Listed are 9 point defects in crystals that contain phosphorus with their maximum shift of a host atom, defect formation energy and density of states near the Fermi level, as calculated by LDA in VASP.

| crystal | crystal structure | defect | max. shift of a host atom (Å) | defect formation energy (eV) | DOS within 0.4 eV of the Fermi level (states/eV per atom) |
|---|---|---|---|---|---|
| AlInSbP | R3m | Al-on-In antisite, cell of 28 atoms | 0.13 | -0.565 | 0.088 |
| PdPTe | Cm | H interstitial, cell of 25 atoms | 0.53 | 0.107 | 0.391 |
| AlIn2AsP2 | P-3m1 | As vacancy, cell of 23 atoms | 0.07 | 0.234 | 0.319 |
| Ga3SbAsP | P3m1 | Sb-on-As antisite, cell of 24 atoms | 0.19 | 0.540 | 0.051 |
| Hf3Si3P8 | Imm2 | P interstitial, cell of 29 atoms | 0.22 | 0.777 | 0.374 |
| TaWMoP3 | P3m1 | O interstitial, cell of 25 atoms | 0.63 | 1.031 | 0.396 |
| Al5BP2N4 | P3m1 | Al vacancy (site 3 of 5), cell of 35 atoms | 2.07 | 1.823 | 0.103 |
| Mg4P2Se | P4/mmm | P-on-Se antisite, cell of 28 atoms | 0.09 | 1.835 | 0.483 |
| In2Pt10AsP | Pmmm | P-on-In antisite, cell of 28 atoms | 0.08 | 2.087 | 0.317 |

A clear connection between the density of states near the Fermi level and the maximum shift of a host atom is not apparent in these data. For the Al vacancy in Al5BP2N4, a maximum shift of a host atom of 2.07 Å is obtained, the largest in the table. The smallest, 0.07 Å, is obtained for the As vacancy in AlIn2AsP2.